## Films with (100) faces that contain gold, with calculated mean nearest-neighbour distance and surface energy

For 16 films with (100) faces that contain gold, the mean nearest-neighbour distance and surface energy given here were computed at the PET-OMat-S level using UPET.

\begin{tabular}{lrrrr}
\hline
crystal & crystal structure & film & mean nearest-neighbour distance (Å) & surface energy (J/m²) \\
\hline
Ca3Au(100) & Pnma & 7.8 Å & 3.17 & 0.45 \\
Ca2Au2Pb(100) & P4/mbm & 7.9 Å & 3.02 & 0.69 \\
CeAuSb2(100) & P4/nmm & 8.8 Å & 2.94 & 0.70 \\
InAu3(100) & Pmmn & 7.2 Å & 2.93 & 0.54 \\
AgAuPdSn(100) & Pmn2\_1 & 9.4 Å & 2.85 & 0.65 \\
In2Au(100) & P4/nmm & 7.1 Å & 2.85 & 0.34 \\
Au3Bi(100) & Pmmn & 9.3 Å & 2.84 & 0.64 \\
Au9HgSn2(100) & C2 & 8.7 Å & 2.81 & 0.41 \\
Au3Pd2(100) & C2/m & 12.1 Å & 2.80 & 1.22 \\
AuSn2Sb2(100) & Aea2 & 9.9 Å & 2.78 & 0.17 \\
AuPdSn8(100) & C222 & 13.2 Å & 2.78 & 0.55 \\
CsAuBr3(100) & I4/mmm & 11.9 Å & 2.76 & 0.06 \\
NaCdAu2Ge2(100) & Imm2 & 4.3 Å & 2.66 & 0.46 \\
GaAu(100) & Pnma & 12.1 Å & 2.63 & 0.66 \\
Cu5Au2(100) & C2/m & 13.1 Å & 2.57 & 1.22 \\
CoAuGe2(100) & Pmn2\_1 & 3.6 Å & 2.31 & 0.73 \\
\hline
\end{tabular}

The surface energies and mean nearest-neighbour distances listed here do not follow each other in any evident way.